# Crystals that contain magnesium compared by shear modulus and volume per atom

The following 9 crystals that contain magnesium were calculated with SevenNet-0, using SevenNet. For each crystal the table shows the shear modulus and volume per atom.

| crystal | shear modulus (GPa) | volume per atom (Å³) |
|---|---|---|
| Mg10GeBi (C2) | 7 | 22.9 |
| Li2MgAg (P4/mmm) | 9 | 18.1 |
| MgHg3Se2S2 (Amm2) | 13 | 28.0 |
| MgZn3Cd2O6 (Cm) | 32 | 13.8 |
| MgZn4CdO6 (Cm) | 36 | 13.1 |
| LiMg5O3F5 (R3m) | 40 | 11.3 |
| MgCuO3 (R-3) | 48 | 10.0 |
| Mg5HgO6 (C2/m) | 57 | 10.6 |
| Mg4Si2GeSnN8 (P1) | 77 | 12.0 |

The volume per atom and the shear modulus tend to move in opposite directions here: a larger volume per atom usually comes with a lower shear modulus. Compare Mg4Si2GeSnN8 with MgCuO3. Although Mg4Si2GeSnN8 has the larger volume per atom (12.0 Å³ versus 10.0 Å³), its shear modulus of 77 GPa is higher than the 48 GPa of MgCuO3. The 5 crystals that contain oxygen have a mean volume per atom of 11.8 Å³, compared with 20.2 Å³ for the others.